Computed values of formation energy, band gap on the k-point mesh and maximum atomic spin moment for crystals that contain mercury

Calculations with PBE+U in VASP 6.6.1 were carried out for 14 crystals that contain mercury, and the resulting formation energy, band gap on the k-point mesh and maximum atomic spin moment are tabulated below. Gaps under 0.1 eV are given as zero. It should be kept in mind that the mean atomic mass depends only on the formula and is not a computed result.

| crystal | mean atomic mass (u) | formation energy (eV/atom) | gap on the k-point mesh (eV) | max. spin moment of an atom (μB) |
|---|---|---|---|---|
| Gd2Hg2Pt4As3 (I4_1/amd) | 156 | -0.56 | 0.00 | 6.9 |
| Eu13Mn4Hg7 (R3m) | 150 | -0.08 | 0.00 | 6.8 |
| EuAgHg (Pnma) | 153 | -0.40 | 0.00 | 6.8 |
| EuIn3AuHg2 (Pmmn) | 156 | -0.33 | 0.00 | 6.8 |
| Cs2MnHgF6 (I4/mmm) | 64 | -2.64 | 1.06 | 4.6 |
| VMnHgO4 (Cmcm) | 53 | -1.76 | 0.65 | 4.6 |
| Mn5HgO8 (F-43m) | 43 | -1.76 | 0.00 | 4.6 |
| FeAgHgF6 (P-31c) | 53 | -2.00 | 1.00 | 4.4 |
| MgCrHgF6 (P4_2nm) | 43 | -2.76 | 0.15 | 3.8 |
| Ba3MnHgO6 (R-3c) | 69 | -2.36 | 1.81 | 3.2 |
| Co5HgO8 (F-43m) | 45 | -1.21 | 1.65 | 2.7 |
| V7HgO12 (C2/m) | 37 | -2.18 | 0.00 | 1.9 |
| V2HgP4O14 (P-1) | 31 | -2.53 | 1.40 | 1.9 |
| VTl4HgO5 (Cmcm) | 104 | -1.18 | 0.72 | 0.9 |

At one end of the range lies Gd2Hg2Pt4As3, whose maximum atomic spin moment of 6.9 μB is the largest in the table. At the other end lies VTl4HgO5, with 0.9 μB. On the whole, a higher mean atomic mass is accompanied by a larger maximum atomic spin moment, though some exceptions occur. The trend does not hold for VTl4HgO5 and Mn5HgO8: although VTl4HgO5 has the higher mean atomic mass of the two (104 u against 43 u), its maximum atomic spin moment of 0.9 μB is smaller than the 4.6 μB of Mn5HgO8. A mean maximum atomic spin moment of 6.8 μB is obtained for the 3 crystals that contain europium, and one of 3.6 μB for the rest. Whether all of these crystals can actually be made is not shown by calculations of this kind, and some exist only on paper.